Calculated volume per atom, band gap and density of crystals of space group P4/nmm that contain chlorine

The following entries cover 6 crystals of space group P4/nmm that contain chlorine. Their volume per atom, band gap and density are calculated values, obtained with rev-vdW-DF2 in CP2K. The mean atomic mass is not a calculated result but follows directly from the formula.

| crystal | volume per atom (Å³) | band gap (eV) | density (g/cm³) | mean atomic mass (u) |
|---|---|---|---|---|
| CsAgCl2 | 31.31 | 2.192 | 4.133 | 77.9 |
| CsLiCl2 | 28.24 | 5.057 | 3.098 | 52.7 |
| CsCuCl2 | 27.48 | 1.270 | 4.039 | 66.8 |
| BaGeCl4 | 27.12 | 2.963 | 3.589 | 58.6 |
| SrClF | 19.87 | 5.919 | 3.958 | 47.4 |
| SrHCl | 19.55 | 4.547 | 3.514 | 41.4 |

On the whole, the mean atomic mass is higher where the density is higher. The tendency does not hold for SrClF and CsLiCl2. With a density of 3.958 g/cm³, SrClF exceeds CsLiCl2 (3.098 g/cm³), while its mean atomic mass of 47.4 u is lower than the 52.7 u of CsLiCl2. The lower density of CsLiCl2 compared with SrClF, despite its heavier atoms, follows from its larger volume per atom: 28.24 Å³ as opposed to 19.87 Å³. Since density is mean atomic mass over volume per atom, the extra volume more than offsets the greater mass.